## The mean nearest-neighbour distance and density of crystals of space group C2/m

We calculated the mean nearest-neighbour distance and density of 10 crystals of space group C2/m with MACE-MPA-0 in MACE 0.3.16, and the results are listed below.

\begin{tabular}{lrr}
\hline
crystal & mean nearest-neighbour distance (Å) & density (g/cm³) \\
\hline
SiGe2SnO8 & 1.86 & 5.861 \\
Ca6Ge2SO & 2.57 & 2.897 \\
MgAl5 & 2.89 & 2.544 \\
Mn3FeTe4 & 2.80 & 6.754 \\
SrCaCd4Sb4 & 2.99 & 5.782 \\
SiGe3O8 & 1.84 & 5.579 \\
Al2Cu3 & 2.56 & 6.263 \\
Ta3NbC4 & 2.23 & 12.614 \\
MnSbS2Br & 2.55 & 4.376 \\
YSc2In2N5 & 2.29 & 6.250 \\
\hline
\end{tabular}

Knowing the density of a crystal here tells you little about its mean nearest-neighbour distance. The mean nearest-neighbour distance ranges from 1.84 Å for SiGe3O8 up to 2.99 Å for SrCaCd4Sb4.